**Crystals that contain bromine: calculated Debye temperature, formation energy and band gap**

For this exercise we took 9 crystals that contain bromine and calculated their Debye temperature, formation energy and band gap with LDA, using SIESTA 5.4.2. The results are in the table.

| crystal | elastic Debye temperature (K) | formation energy (eV/atom) | band gap (eV) |
|---|---|---|---|
| Zn2PBr (P3m1) | 222.3 | −0.3729 | 0.0 |
| Sn2SbBr (P-6m2) | 182.1 | −0.3785 | 0.0 |
| Cu4BrCl3 (P-43m) | 179.4 | −0.5047 | 1.0 |
| KMgHBr2 (Pmmm) | 284.7 | −1.4944 | 3.9 |
| Mg4AsBr3Cl2 (P-62m) | 207.1 | −1.6116 | 2.2 |
| KBa2BrO6 (Fm-3m) | 404.0 | −1.8516 | 1.4 |
| NaLiBr2 (P4/mmm) | 258.7 | −1.8603 | 4.5 |
| Li6IBrCl4 (Cmmm) | 352.6 | −1.9843 | 5.2 |
| Li6BrClO2 (P4/mmm) | 591.9 | −2.0981 | 4.6 |

The Debye temperature and the formation energy tended to move in opposite directions. Crystals whose Debye temperature was higher mostly had a formation energy that was lower. The trend did not hold for every pair. Zn2PBr had the higher Debye temperature (222.3 K against 179.4 K), yet its formation energy (−0.3729 eV/atom) was higher than that of Cu4BrCl3 (−0.5047 eV/atom).